Calculated values of work function and density of states near the Fermi level for films with (100) faces

The work function and density of states near the Fermi level of 13 films with (100) faces are listed in the table below. All values were calculated with LDA in SIESTA. The geometries used here had been obtained beforehand by relaxation with PBEsol.

```
crystal	crystal structure	film	work function (eV)	DOS within 0.2 eV of the Fermi level (states/eV per atom)
TiNb(100)	Cmmm	9.7 Å	3.2	1.4
Ba2Ca5(100)	C2/m	19.7 Å	1.4	1.3
WMo(100)	Cmmm	6.3 Å	3.8	1.2
W2Mo5(100)	C2/m	4.7 Å	3.9	1.1
V2CoRuGe2(100)	Pmn2_1	5.7 Å	4.6	1.1
CoB(100)	Pnma	7.6 Å	4.3	0.7
NiPtSiGe(100)	Pmn2_1	3.5 Å	5.0	0.6
CoNiSi2(100)	Pmn2_1	4.7 Å	4.9	0.6
AuSn2(100)	Pbca	3.5 Å	4.5	0.5
YCu2Si2(100)	–	8 Å, Cu at the surface	4.2	0.4
CaPd2As2(100)	I4/mmm	8.6 Å	4.2	0.4
PdSi(100)	Pnma	11.1 Å	5.0	0.4
CoNi2PtSi8(100)	–	8 Å, Pt at the surface	5.0	0.1
```

The 5 crystals that contain silicon have a mean work function of 4.8 eV, compared with 3.7 eV for the remaining crystals. Across the table, a higher density of states near the Fermi level mostly coincides with a smaller work function. Counter to the trend, V2CoRuGe2(100) shows a work function of 4.6 eV, which is larger than the 4.2 eV found for YCu2Si2(100), even though V2CoRuGe2(100) has the higher density of states near the Fermi level (1.1 states/eV per atom against 0.4 states/eV per atom).